Table of Young's modulus and elastic constant C12 for crystals that contain nickel

Listed here are 10 crystals that contain nickel together with their Young's modulus and elastic constant C12, which were obtained from PET-OMat-S calculations in UPET.

| crystal | structure | Young's modulus (GPa) | C12 (GPa) |
|---|---|---|---|
| Co6Ni5Rh | P3m1 | 235.9 | 136 |
| FeCo4Ni3 | P3m1 | 214.4 | 131 |
| Ti4Co4NiRu | P4/mmm | 198.5 | 157 |
| Ni7CuC2 | P4/mmm | 175.3 | 204 |
| Co3NiSi8 | Pm-3m | 159.5 | 131 |
| NiCu3 | Cu3Au type | 156.4 | 138 |
| Hf4Co3Ni | Im-3m | 123.9 | 120 |
| CrNiSb | P-62m | 78.9 | 62 |
| NiPd5Te6 | P-3m1 | 58.9 | 83 |
| In4NiCu7 | P-3m1 | 53.1 | 90 |

Moving to entries with a higher elastic constant C12, one usually finds that the Young's modulus is higher as well. Compared with Co6Ni5Rh, Ni7CuC2 has a higher elastic constant C12 (204 GPa vs. 136 GPa) and still a lower Young's modulus (175.3 GPa vs. 235.9 GPa), contrary to the trend. A further counterexample is given by NiCu3 relative to FeCo4Ni3. Here the higher elastic constant C12 belongs to NiCu3 (138 GPa vs. 131 GPa), and yet NiCu3 has a lower Young's modulus, 156.4 GPa as opposed to 214.4 GPa.